**Table of volume per atom, Debye temperature and Young's modulus for crystals of two elements**

Using CP2K 2026.2 with optB88-vdW, we computed volume per atom, Debye temperature and Young's modulus for 10 crystals of two elements. The values follow.

| crystal | volume per atom (Å³) | elastic Debye temperature (K) | Young's modulus (GPa) |
|---|---|---|---|
| YPb3 (Cu3Au type) | 30.12 | 90.6 | 19 |
| YCd (CsCl type) | 26.28 | 230.3 | 70 |
| TaSe2 (Pa-3) | 22.03 | 250.7 | 101 |
| TaNb (CsCl type) | 18.10 | 234.6 | 117 |
| ZnS (rock salt) | 16.78 | 404.4 | 120 |
| MgS (rock salt) | 18.00 | 603.6 | 143 |
| RuSe2 (Pa-3) | 18.49 | 424.8 | 221 |
| PtP2 (Pa-3) | 16.14 | 477.7 | 288 |
| OsO3 (ReO3 type) | 13.19 | 562.1 | 308 |
| NbN (NiAs type) | 10.78 | 690.7 | 439 |

- Values of volume per atom run from 10.78 Å³ (NbN) up to 30.12 Å³ (YPb3).
- A higher Young's modulus mostly goes with a smaller volume per atom.
- This does not hold for RuSe2 and ZnS. Although RuSe2 has the higher Young's modulus (221 GPa against 120 GPa), its volume per atom of 18.49 Å³ is larger than the 16.78 Å³ of ZnS.